Below, bulk modulus and elastic constant C33 for 9 crystals that contain mercury. All of it was calculated in VASP at the r2SCAN level. These results do not settle whether every crystal here can be made. Some of them are only known on paper.

| crystal | structure | bulk modulus (GPa) | C33 (GPa) |
|---|---|---|---|
| GaHgSbSe | R3m | 51 | 104 |
| Cu2HgSiS4 | I-42m | 81 | 102 |
| Cd2HgS3 | P3m1 | 60 | 92 |
| Cd2HgSeS2 | P3m1 | 57 | 89 |
| Hg6Se5S | R3 | 50 | 81 |
| Cd2HgSe3 | P3m1 | 51 | 80 |
| CdHg2Te2S | P3m1 | 44 | 74 |
| MgHg2Te2Se | P3m1 | 42 | 68 |
| Cd2HgTe3 | P3m1 | 40 | 67 |

The highest elastic constant C33 belongs to GaHgSbSe, at 104 GPa, and the lowest elastic constant C33 to Cd2HgTe3, at 67 GPa. Crystals with a higher bulk modulus tend to have a higher elastic constant C33 as well, though not in every case.

Cd2HgS3 breaks this: its bulk modulus is higher than that of GaHgSbSe, 60 GPa against 51 GPa, yet its elastic constant C33 is lower, 92 GPa against 104 GPa. GaHgSbSe and Hg6Se5S have nearly the same bulk modulus, 51 GPa and 50 GPa, but clearly different elastic constants C33, 104 GPa and 81 GPa.